Calculations with PBE in VASP provide the densities of states near the Fermi level of 8 crystals of three elements, which are set out in the table below. The crystal structures used in these calculations had previously been relaxed with PBEsol. The mean atomic mass listed in the table is not a result of the calculations but follows directly from the chemical formula.

```
crystal,structure,mean atomic mass (u),DOS within 0.2 eV of the Fermi level (states/eV per atom)
Ga3As2N,Imm2,62.2,0.03
Cd4AuRh,I422,124.9,0.22
RuMoSi4,P4/mmm,51.6,0.32
Al4CuAu,I422,61.4,0.34
CoRuSi4,P4/mmm,45.4,0.41
TiWO4,Cmmm,49.3,0.59
Mn3CoO4,R-3m,36.0,0.70
Li3Fe3Se4,Cm,50.4,0.80
```

Within this set, Li3Fe3Se4 has the highest density of states near the Fermi level, at 0.80 states/eV per atom, whereas Ga3As2N has the lowest density of states near the Fermi level, at 0.03 states/eV per atom. In most cases, a crystal whose mean atomic mass is higher than that of another has the lower density of states near the Fermi level of the two, though some pairs depart from this pattern. An exception can be seen in Li3Fe3Se4 compared with CoRuSi4, since Li3Fe3Se4 has a higher mean atomic mass (50.4 u as opposed to 45.4 u) but a higher density of states near the Fermi level (0.80 states/eV per atom as opposed to 0.41 states/eV per atom). A close match in mean atomic mass does not guarantee a similar density of states near the Fermi level: Ga3As2N and Al4CuAu, with 62.2 u and 61.4 u, have a density of states near the Fermi level of 0.03 states/eV per atom and 0.34 states/eV per atom respectively.